Values of degree of spin polarisation near the Fermi level, density of states near the Fermi level and net spin moment per atom are given for 11 crystals of space group R-3m that contain nickel. All were calculated with PBEsol in VASP. Structures: relaxed with PBE prior to the calculations reported here.

```
crystal,degree of spin polarisation (%),DOS within 0.2 eV of the Fermi level (states/eV per atom),net moment per atom (μB)
Ni3Ru,34,1.7,0.3
CrNi3,24,1.6,0.2
Ni3Sb,58,1.5,0.2
Fe2Co3Ni3,78,1.5,1.5
FeNi4Au2,75,1.5,0.7
Ni3Sn,59,1.5,0.3
FeNi4Pt2,72,1.4,0.9
Co3Ni3Cu2,77,1.4,0.8
Fe3Ni2,71,1.2,1.9
Fe4Ni,60,1.1,2.2
FeNi,61,0.9,1.6
```

- Crystals with a larger net spin moment per atom tend to have a lower density of states near the Fermi level.
- An exception is Ni3Ru: its net spin moment per atom is larger than that of Ni3Sb (0.3 μB against 0.2 μB), but its density of states near the Fermi level is higher (1.7 states/eV per atom against 1.5 states/eV per atom).
- Fe2Co3Ni3 and Co3Ni3Cu2 also depart from the tendency. Fe2Co3Ni3 has the larger net spin moment per atom (1.5 μB vs. 0.8 μB) but the higher density of states near the Fermi level (1.5 states/eV per atom vs. 1.4 states/eV per atom).
- Mean density of states near the Fermi level: 1.3 states/eV per atom for the 6 crystals that contain iron, 1.5 states/eV per atom for the rest.
- FeNi has the lowest density of states near the Fermi level in the table, at 0.9 states/eV per atom. The highest density of states near the Fermi level, 1.7 states/eV per atom, is found for Ni3Ru.